## Table of lattice parameter a, effective hole mass and maximum zone-centre phonon frequency without LO shift for crystals of space group P3m1

This entry gives lattice parameter a, effective hole mass and maximum zone-centre phonon frequency without LO shift for 10 crystals of space group P3m1. The values come from LDA calculations in Quantum ESPRESSO.

<table>
<tr><th>crystal</th><th>a (Å)</th><th>hole mass (mₑ)</th><th>max. phonon at Γ, no LO shift (cm⁻¹)</th></tr>
<tr><td>MgZn2Se3</td><td>4.00</td><td>0.27</td><td>320.2</td></tr>
<tr><td>Al3AsP2</td><td>3.89</td><td>0.30</td><td>440.2</td></tr>
<tr><td>BeCd2Te2Se</td><td>4.23</td><td>0.17</td><td>482.8</td></tr>
<tr><td>MgZnO2</td><td>3.23</td><td>1.00</td><td>552.5</td></tr>
<tr><td>YScN2</td><td>3.80</td><td>0.44</td><td>564.9</td></tr>
<tr><td>LaScO3</td><td>3.65</td><td>2.05</td><td>593.5</td></tr>
<tr><td>GaBSbP</td><td>3.71</td><td>0.24</td><td>678.3</td></tr>
<tr><td>YAlN2</td><td>3.43</td><td>1.74</td><td>722.4</td></tr>
<tr><td>InAlN2</td><td>3.28</td><td>0.44</td><td>723.9</td></tr>
<tr><td>InBN2</td><td>3.01</td><td>0.44</td><td>1156.4</td></tr>
</table>

Lattice parameter a and effective hole mass tend to move in opposite directions. Where the lattice parameter a is larger, the effective hole mass is mostly smaller. Compare LaScO3 with InBN2. LaScO3 has the larger lattice parameter a (3.65 Å against 3.01 Å), but its effective hole mass is larger (2.05 mₑ against 0.44 mₑ). The largest effective hole mass is that of LaScO3, at 2.05 mₑ. The smallest effective hole mass is that of BeCd2Te2Se, at 0.17 mₑ.